### Computed density and mean nearest-neighbour distance of crystals of space group R3

Each of the 15 crystals of space group R3 in the table has been treated with r2SCAN in GPAW, and the density and mean nearest-neighbour distance given there are the results of these calculations.

| crystal | density (g/cm³) | mean nearest-neighbour distance (Å) |
|---|---|---|
| Mg2TiGeO6 | 4.4 | 1.90 |
| ScAlGa2O6 | 5.1 | 1.94 |
| Y3AlO6 | 5.1 | 2.04 |
| In8AsP7 | 5.3 | 2.54 |
| ScGa2InO6 | 6.0 | 1.98 |
| Al3Ga3WO12 | 6.1 | 1.89 |
| Co3NiSi4 | 6.7 | 2.31 |
| Co4Si3Ge | 7.4 | 2.32 |
| Ru4Si3Ge | 8.7 | 2.40 |
| Co3IrSi4 | 8.8 | 2.33 |
| Ru4Si3Sn | 8.9 | 2.44 |
| Ru4Si3Pb | 9.9 | 2.45 |
| In6Ni2CuAg3Au3 | 10.3 | 2.69 |
| TiW | 11.8 | 2.59 |
| Au4SnSb | 13.6 | 2.86 |

No crystal in the table exceeds Au4SnSb in density (13.6 g/cm³), and none falls below Mg2TiGeO6 (4.4 g/cm³). Broadly speaking, density and mean nearest-neighbour distance move together: the crystals whose density is higher mostly show a larger mean nearest-neighbour distance. The tendency is not without exceptions. Thus Co4Si3Ge has a higher density than In8AsP7 (7.4 g/cm³ against 5.3 g/cm³), yet its mean nearest-neighbour distance is smaller: 2.32 Å compared with 2.54 Å.

These results do not settle whether every crystal in the list can be made, and some of them have been described only on paper.